## Crystals of three elements: band gaps

The table below gives band gaps for 11 crystals of three elements, calculated with GLLB-SC using GPAW. The crystal structures were relaxed beforehand with a different method, PBE. The mean atomic mass in the table is not a result of the calculations. It follows directly from the formula.

| crystal | structure | mean atomic mass (u) | band gap (eV) |
|---|---|---|---|
| ZrSi7C8 | P3m1 | 24 | 1.5 |
| NbNO | P2_1/c | 41 | 3.2 |
| ScInN2 | P-4m2 | 47 | 2.4 |
| ZnSnN2 | Pna2_1 | 53 | 0.7 |
| Sr2SCl2 | Ibam | 56 | 6.6 |
| CuAgCl2 | P3m1 | 61 | 2.2 |
| HfWO5 | I4mm | 63 | 3.4 |
| CoSbS | P2_13 | 71 | 0.8 |
| SrZn2As2 | P-3m1 | 74 | 0.5 |
| ZnCd4Te5 | Imm2 | 115 | 1.3 |
| NbTl3Se4 | I-43m | 128 | 3.4 |

We see no clear connection between the band gap and the mean atomic mass of these crystals. Sr2SCl2 has the largest band gap in the table, at 6.6 eV. The smallest band gap belongs to SrZn2As2, at 0.5 eV.